Here we compare 11 crystals of space group Amm2 that contain oxygen in terms of their minimum optical phonon frequency and formation energy. The values were computed with MACE-MPA-0+D3(BJ), using MACE.

| crystal | min. optical phonon at Γ (cm⁻¹) | formation energy (eV/atom) |
|---|---|---|
| RbScHf2O6 | 85.3 | −3.3189 |
| Sr2ZrPbO6 | −27.2 | −2.6533 |
| Zr3GeO8 | −37.0 | −3.0385 |
| MgSiSb2O8 | 72.6 | −1.7848 |
| HfSnPb2O6 | −80.1 | −2.2100 |
| KScHf2O6 | 82.6 | −3.3430 |
| BaHf2PbO6 | −26.9 | −3.2034 |
| KYTi2O6 | −63.3 | −3.2136 |
| MgSn3O4 | 54.6 | −1.7108 |
| Ba2SrTi3O9 | −87.3 | −3.3401 |
| CsScHf2O6 | 87.1 | −3.2710 |

The formation energy spans a range from −3.3430 eV/atom for KScHf2O6 to −1.7108 eV/atom for MgSn3O4. In this table, the formation energy and the minimum optical phonon frequency show no clear relation to each other. Along KScHf2O6 −3.3430 eV/atom, RbScHf2O6 −3.3189 eV/atom, CsScHf2O6 −3.2710 eV/atom, in which one element descends its group of the periodic table, the formation energy goes up with every step. By convention, imaginary phonon frequencies are reported as negative numbers, as in the table here. Any such entry means that the structure is not stable in the given form.